## Calculated lattice parameters a of crystals of space group Pm-3

Here we summarize MACE-MPA-0 calculations in MACE of the lattice parameters a for 9 crystals of space group Pm-3. Only the mean atomic mass is not a calculated result. It is obtained from the chemical formula.

| crystal | a (Å) | mean atomic mass (u) |
|---|---|---|
| Ta6RhIr | 5.139 | 173 |
| MgPt6PbO8 | 5.829 | 96 |
| SrCaPt6O8 | 5.879 | 89 |
| Mo6SiAs | 4.945 | 85 |
| V6PdSi | 4.727 | 55 |
| V6NiCu | 4.677 | 53 |
| V6CoNi | 4.640 | 53 |
| V6FeNi | 4.618 | 53 |
| V6GaSi | 4.718 | 50 |

- The lattice parameter a spans from 4.618 Å for V6FeNi to 5.879 Å for SrCaPt6O8.
- There is a tendency for the lattice parameter a and the mean atomic mass to rise together, so a larger lattice parameter a usually comes with a higher mean atomic mass.
- Compare SrCaPt6O8 and Ta6RhIr. The lattice parameter a is larger for SrCaPt6O8 (5.879 Å against 5.139 Å), but the mean atomic mass of SrCaPt6O8 is lower (89 u against 173 u), contrary to the trend.
- Taking only the 5 crystals that contain vanadium, the mean lattice parameter a is 4.676 Å. The remaining crystals average 5.448 Å.